The following values of the minimum optical phonon frequency, elastic constant C11 and maximum zone-centre phonon frequency without LO shift refer to 9 crystals that contain hafnium and were obtained from PET-OMAD-S calculations performed with UPET.

| crystal | structure | min. optical phonon at Γ (cm⁻¹) | C11 (GPa) | max. phonon at Γ, no LO shift (cm⁻¹) |
|---|---|---|---|---|
| HfVN2 | P-6m2 | 168.8 | 489.63 | 676.43 |
| HfTaC2 | P-6m2 | 145.2 | 482.52 | 709.90 |
| HfTiN2 | P4/nmm | 110.5 | 467.96 | 624.56 |
| Zr3Hf4N7 | R-3m | 67.1 | 436.72 | 566.27 |
| Zr3HfN4 | P-6m2 | 103.9 | 432.98 | 633.19 |
| Zr2HfN3 | I4/mmm | 136.7 | 432.73 | 520.01 |
| HfSi4C5 | P3m1 | 40.0 | 380.52 | 912.98 |
| Hf5Al2C3 | R-3m | 44.8 | 279.04 | 606.31 |
| Hf3Pd5 | P4/mmm | 53.9 | 191.18 | 183.74 |

Of all entries, the elastic constant C11 is highest for HfVN2 and lowest for Hf3Pd5, the values being 489.63 GPa and 191.18 GPa respectively. Taken as a whole, the data suggest that a higher elastic constant C11 is usually accompanied by a higher minimum optical phonon frequency. One departure from this pattern concerns Zr3Hf4N7 and Zr2HfN3. The elastic constant C11 of Zr3Hf4N7 is higher (436.72 GPa against 432.73 GPa), while its minimum optical phonon frequency is lower (67.1 cm⁻¹ against 136.7 cm⁻¹). A similar elastic constant C11 does not imply a similar minimum optical phonon frequency: Zr3Hf4N7 and Zr2HfN3, at 436.72 GPa and 432.73 GPa, have minimum optical phonon frequency values of 67.1 cm⁻¹ and 136.7 cm⁻¹.